Crystals of three elements: calculated density of states near the Fermi level and formation energy

The table below lists the density of states near the Fermi level and formation energy of 17 crystals of three elements, calculated with PBE in Quantum ESPRESSO 7.5. Unlike the other columns, the mean atomic mass is obtained from the formula rather than from the calculations.

| crystal | mean atomic mass (u) | DOS within 0.2 eV of the Fermi level (states/eV per atom) | formation energy (eV/atom) |
|---|---|---|---|
| TaMo3N4 (R-3m) | 65.60 | 0.66 | −0.2550 |
| BaTaO3 (cubic perovskite) | 73.26 | 0.25 | −2.8555 |
| InAg2Au (P-3m1) | 131.88 | 0.31 | 0.0170 |
| TiNbCo6 (P-6m2) | 61.80 | 1.10 | −0.1678 |
| VMnO4 (Cmmm) | 28.31 | 0.43 | −2.0359 |
| Zn3Ni3Sn2 (Pmm2) | 76.20 | 0.45 | −0.0323 |
| SiGe2Pb3 (P3m1) | 132.49 | 0.16 | 0.3178 |
| In4As3N (Cmmm) | 87.26 | 0.45 | 0.2092 |
| HfPtGe2 (Pmn2_1) | 129.71 | 0.39 | −0.4947 |
| Cu3AgPt (R3m) | 98.72 | 0.34 | −0.0024 |
| Ti3TaSi4 (Pmmm) | 54.61 | 0.61 | −0.4532 |
| LiNiP (P4/nmm) | 32.20 | 0.70 | −0.6236 |
| Cu2PtW (P4/mmm) | 126.50 | 1.21 | 0.3135 |
| In2SbAs (R-3m) | 106.58 | 0.55 | −0.0135 |
| Zr4WC5 (R-3m) | 60.88 | 0.24 | −0.7329 |
| LiScC2 (P4/nmm) | 18.98 | 0.22 | −0.3514 |
| LiSc2Pt (Heusler) | 72.98 | 0.75 | −0.7294 |

The table shows a tendency for the formation energy to be higher in crystals whose mean atomic mass is higher. One counterexample is BaTaO3, whose mean atomic mass of 73.26 u is higher than that of LiScC2 (18.98 u). Its formation energy of −2.8555 eV/atom is nevertheless lower than the −0.3514 eV/atom found for LiScC2. With a mean atomic mass of 73.26 u for BaTaO3 and 72.98 u for LiSc2Pt, the two crystals are almost equal in this respect. Their formation energy, however, is −2.8555 eV/atom and −0.7294 eV/atom.